Computed maximum atomic spin moment and maximum gap near the Fermi level of selected point defects in crystals that contain lithium

This table covers 6 point defects in crystals that contain lithium. For each of them it gives the maximum atomic spin moment and maximum gap near the Fermi level. The values come from HSE06 calculations run in VASP 6.6.1.

\begin{tabular}{lrrrr}
\hline
crystal & crystal structure & defect & max. spin moment of an atom (μB) & max. gap near the Fermi level (eV) \\
\hline
LiC2O2 & C2/m & P-doped, cell of 50 atoms & 0.21 & 1.929 \\
LiLa2FeO6 & R-3 & 16.7\% S & 3.17 & 0.907 \\
LiH3C3N3ClO3 & R3m & H vacancy, cell of 27 atoms & 0.42 & 2.910 \\
Li3NbO4 & I-43m & N-doped, cell of 32 atoms & 0.53 & 2.517 \\
Li3PO4 & Pmn2\_1 & N-doped, cell of 32 atoms & 0.56 & 4.000 \\
Li2O & antifluorite & Hg-doped, cell of 48 atoms & 0.24 & 2.732 \\
\hline
\end{tabular}

The maximum atomic spin moment and the maximum gap near the Fermi level show no clear relation in this table. No crystal in the table exceeds the maximum gap near the Fermi level of N-doped Li3PO4, which is 4.000 eV. None falls below that of LiLa2FeO6 with 16.7% S, which is 0.907 eV.